# Crystals that contain nickel: calculated mean nearest-neighbour distances

The following table gives calculated values for the mean nearest-neighbour distances of 12 crystals that contain nickel. The calculations were carried out in the unnamed code with HSE06. We should point out that the mean atomic mass is simply obtained from the formula and was not calculated.

```
crystal     structure  mean atomic mass (u)  mean nearest-neighbour distance (Å)
NiC              Cmcm                  35.4                                1.668
Ni2BC            Amm2                  35.1                                1.795
NiAuO2           R-3m                  71.9                                1.991
CoNiSi2        Pmc2_1                  43.4                                2.241
NiSiGe         P4/nmm                  53.1                                2.374
ZrNiSi2        Pmn2_1                  51.5                                2.438
Al3NiCuRu        Amm2                  50.7                                2.444
FeNi3      Cu3Au type                  58.0                                2.516
NiGe        CsCl type                  65.7                                2.536
NiPt        CsCl type                 126.9                                2.554
Ti5Ni3         P4/mmm                  51.9                                2.597
Ni2Ir7          P-31m                 162.5                                2.615
```

Among these crystals, the mean nearest-neighbour distance is largest for Ni2Ir7 and smallest for NiC, with values of 2.615 Å and 1.668 Å respectively. There is a general tendency for the mean atomic mass to be higher where the mean nearest-neighbour distance is larger. The trend does not hold for Al3NiCuRu and NiAuO2. Although the mean nearest-neighbour distance of Al3NiCuRu is larger (2.444 Å compared with 1.991 Å), its mean atomic mass of 50.7 u is lower than the 71.9 u of NiAuO2. Another exception is found when Ti5Ni3 is compared with FeNi3. The mean nearest-neighbour distance of Ti5Ni3 is larger, at 2.597 Å compared with 2.516 Å for FeNi3, but its mean atomic mass of 51.9 u is lower than the value of 58.0 u for FeNi3. Compare Ti5Ni3 with Ni2Ir7. With a mean nearest-neighbour distance of 2.597 Å and 2.615 Å respectively, they are very close in this respect, whereas the mean atomic mass is 51.9 u for Ti5Ni3 and 162.5 u for Ni2Ir7.